# Calculated density of states near the Fermi level, Young's modulus and maximum zone-centre phonon frequency without LO shift of crystals of space group P3m1 that contain carbon

Calculations with PBEsol in VASP gave the density of states near the Fermi level, Young's modulus and maximum zone-centre phonon frequency without LO shift of 7 crystals of space group P3m1 that contain carbon. These values are collected in the table.

```
crystal	DOS within 0.2 eV of the Fermi level (states/eV per atom)	Young's modulus (GPa)	max. phonon at Γ, no LO shift (cm⁻¹)
HfWCN	0.358	492	726.89
ZrHf2C2N	0.168	471	655.80
Zr2NbCN2	0.310	436	613.88
WMoSiC	0.344	426	616.22
ZrNbCN	0.199	409	710.40
ZrHf3Al2C2	0.308	258	610.32
MoSiC2	0.425	221	803.74
```

No clear trend links the density of states near the Fermi level to the Young's modulus in these crystals.